**Point defects in crystals that contain manganese: maximum atomic spin moment and gap between filled and empty levels**

I ran PBE calculations in the unnamed plane-wave code on 7 point defects in crystals that contain manganese to get their maximum atomic spin moment and gap between filled and empty levels. The table gives the results.

| crystal | crystal structure | defect | max. spin moment of an atom (μB) | gap between filled and empty levels (eV) |
|---|---|---|---|---|
| Na4Li2MnCl8 | I4/mmm | middle pair of Br dopants, cell of 30 atoms | 4.4 | 2.47 |
| Cs2MnTe2 | Ibam | H interstitial, cell of 31 atoms | 4.1 | 1.38 |
| MnZn4Se5 | R3m | 6.67% Br | 4.1 | 0.16 |
| K2MnS2 | Ibam | 12.5% As | 4.0 | 0.00 |
| Ti2MnNiO6 | R3 | Cu-doped, cell of 40 atoms | 3.7 | 0.00 |
| Mn5O8 | C2/m | Mo-doped, cell of 26 atoms | 3.6 | 0.00 |
| Li2MgMn3O8 | R-3m | H interstitial, cell of 29 atoms | 2.4 | 0.00 |

The largest maximum atomic spin moment here belongs to Na4Li2MnCl8 (middle pair of Br dopants), at 4.4 μB. At the other end is the H interstitial in Li2MgMn3O8, with 2.4 μB. As a rule, a larger gap between filled and empty levels goes with a larger maximum atomic spin moment in this table. For the 3 entries that contain oxygen, the mean maximum atomic spin moment comes to 3.2 μB, compared with 4.2 μB for all others.